We calculated the defect formation energy and density of states near the Fermi level of 16 point defects in crystals that contain titanium. The method was r2SCAN. The calculations ran in VASP.

```json
[
  {"crystal": "HfTiIr2Si4", "crystal structure": "Pm", "defect": "Hf vacancy, cell of 31 atoms", "defect formation energy (eV)": 1.2, "DOS within 0.4 eV of the Fermi level (states/eV per atom)": 0.47},
  {"crystal": "TiFe2Sn", "crystal structure": "Heusler", "defect": "Sn-on-Ti antisite, cell of 32 atoms", "defect formation energy (eV)": 2.8, "DOS within 0.4 eV of the Fermi level (states/eV per atom)": 0.32},
  {"crystal": "Zr3TiNb2N6", "crystal structure": "Cm", "defect": "Zr vacancy (site 3 of 3), cell of 23 atoms", "defect formation energy (eV)": 2.1, "DOS within 0.4 eV of the Fermi level (states/eV per atom)": 0.28},
  {"crystal": "Zr2Hf2TiN5", "crystal structure": "C2/m", "defect": "N vacancy (next to 2 Hf, 1 Ti and 3 Zr), cell of 29 atoms", "defect formation energy (eV)": 3.7, "DOS within 0.4 eV of the Fermi level (states/eV per atom)": 0.37},
  {"crystal": "Ti3PtSi4", "crystal structure": "Pm", "defect": "Si vacancy (site 3 of 4), cell of 31 atoms", "defect formation energy (eV)": 0.8, "DOS within 0.4 eV of the Fermi level (states/eV per atom)": 0.55},
  {"crystal": "TiB2", "crystal structure": "P6/mmm", "defect": "H interstitial, cell of 25 atoms", "defect formation energy (eV)": 1.6, "DOS within 0.4 eV of the Fermi level (states/eV per atom)": 0.16},
  {"crystal": "Ti4As3", "crystal structure": "I-43d", "defect": "Ti interstitial, cell of 29 atoms", "defect formation energy (eV)": 5.0, "DOS within 0.4 eV of the Fermi level (states/eV per atom)": 0.68},
  {"crystal": "Hf2Ti4C3N3", "crystal structure": "Cm", "defect": "H interstitial, cell of 25 atoms", "defect formation energy (eV)": 1.5, "DOS within 0.4 eV of the Fermi level (states/eV per atom)": 0.29},
  {"crystal": "TiAl2NiCu4", "crystal structure": "Pmmm", "defect": "Ni-on-Al antisite (next to 2 Al, 8 Cu and 2 Ti), cell of 32 atoms", "defect formation energy (eV)": 0.0, "DOS within 0.4 eV of the Fermi level (states/eV per atom)": 0.58},
  {"crystal": "TiSiGe", "crystal structure": "Fdd2", "defect": "Ge vacancy, cell of 35 atoms", "defect formation energy (eV)": 2.0, "DOS within 0.4 eV of the Fermi level (states/eV per atom)": 0.43},
  {"crystal": "TiTaWN3", "crystal structure": "P3m1", "defect": "N vacancy (next to 3 Ti and 3 W), cell of 23 atoms", "defect formation energy (eV)": 4.0, "DOS within 0.4 eV of the Fermi level (states/eV per atom)": 0.39},
  {"crystal": "HfTi7Si8", "crystal structure": "Pm", "defect": "Ti vacancy (site 2 of 7), cell of 31 atoms", "defect formation energy (eV)": 3.4, "DOS within 0.4 eV of the Fermi level (states/eV per atom)": 0.43},
  {"crystal": "TiAl2", "crystal structure": "I4_1/amd", "defect": "Al vacancy (next to 8 Al and 4 Ti), cell of 23 atoms", "defect formation energy (eV)": 1.4, "DOS within 0.4 eV of the Fermi level (states/eV per atom)": 0.46},
  {"crystal": "HfTiCN", "crystal structure": "R3m", "defect": "N vacancy, cell of 27 atoms", "defect formation energy (eV)": 3.3, "DOS within 0.4 eV of the Fermi level (states/eV per atom)": 0.27},
  {"crystal": "Ti3IrSi4", "crystal structure": "Pm", "defect": "Ti vacancy (site 1 of 3), cell of 31 atoms", "defect formation energy (eV)": 2.0, "DOS within 0.4 eV of the Fermi level (states/eV per atom)": 0.50},
  {"crystal": "Zr2Ti2CN3", "crystal structure": "R3m", "defect": "Zr-on-Ti antisite (next to 3 C and 3 N), cell of 32 atoms", "defect formation energy (eV)": 0.1, "DOS within 0.4 eV of the Fermi level (states/eV per atom)": 0.33}
]
```

Sort the crystals by density of states near the Fermi level. The defect formation energy then follows no clear trend. Take the 6 crystals that contain nitrogen. Their densities of states near the Fermi level average 0.32 states/eV per atom. The remaining crystals average 0.46 states/eV per atom.